For 9 crystals that contain oxygen I calculated formation energy, density and mean nearest-neighbour distance with SevenNet-0+D3(BJ). The runs were done in SevenNet 0.13.0, and the results are in the table. Unlike the other columns, mean atomic mass follows from the formula and was not calculated.

\begin{tabular}{lrrrrr}
\hline
crystal & structure & formation energy (eV/atom) & mean atomic mass (u) & density (g/cm³) & mean nearest-neighbour distance (Å) \\
\hline
Zr3HfO8 & P-4m2 & -3.457 & 48 & 7.072 & 2.09 \\
ZrHfSi2O8 & I-4m2 & -3.245 & 38 & 5.718 & 1.72 \\
K2BaMgP2O8 & P-3m1 & -2.710 & 31 & 3.843 & 1.84 \\
ScTaSi2O8 & I-4m2 & -3.029 & 34 & 5.412 & 1.71 \\
LiTaO3 & R-3 & -2.745 & 47 & 7.048 & 1.96 \\
ZrO2 & fluorite & -3.389 & 41 & 6.097 & 2.22 \\
La3YZr4O14 & R-3m & -3.545 & 50 & 5.835 & 2.16 \\
SiO2 & P6\_222 & -2.854 & 20 & 2.403 & 1.62 \\
Si3SnO8 & P2 & -2.397 & 28 & 5.216 & 1.79 \\
\hline
\end{tabular}

The highest formation energy in the table belongs to Si3SnO8 (−2.397 eV/atom), the lowest to La3YZr4O14 (−3.545 eV/atom). There is an inverse tendency between mean atomic mass and formation energy. Where the mean atomic mass is higher, the formation energy is mostly lower. Compare K2BaMgP2O8 with SiO2: mean atomic mass 31 u against 20 u, so K2BaMgP2O8 has the higher mean atomic mass. Its formation energy, −2.710 eV/atom, is still higher than the −2.854 eV/atom of SiO2.